**A table of minimum optical phonon frequency, band gap and maximum zone-centre phonon frequency without LO shift for crystals that contain oxygen**

Calculated values of minimum optical phonon frequency, band gap and maximum zone-centre phonon frequency without LO shift for 7 crystals that contain oxygen are collected in the table. All calculations used PBEsol and were run in Quantum ESPRESSO 7.5.

```
crystal             min. optical phonon at Γ (cm⁻¹)  band gap (eV)  max. phonon at Γ, no LO shift (cm⁻¹)
LaNbO4 (P-4m2)                              −230.71          1.357                                   635
BaSrHfTiO6 (F-43m)                           −76.82          2.512                                   817
NaSiNO (R3m)                                 −53.21          0.000                                  1314
AgAsO2 (C2)                                   51.59          2.270                                   739
BaWO4 (I4_1/a)                                57.83          4.661                                   924
BaSrO2 (P-6m2)                                98.09          2.651                                   449
LiTaO3 (R-3)                                 115.50          4.443                                   778
```

The band gap ranges from 0.000 eV for NaSiNO to 4.661 eV for BaWO4. Crystals with a higher minimum optical phonon frequency tend to have a larger band gap as well. NaSiNO is an exception: its minimum optical phonon frequency is higher than that of LaNbO4 (−53.21 cm⁻¹ against −230.71 cm⁻¹), yet its band gap is smaller (0.000 eV against 1.357 eV).

Imaginary phonon frequencies are given in the table as negative values. Each one indicates an instability of the structure in its present form.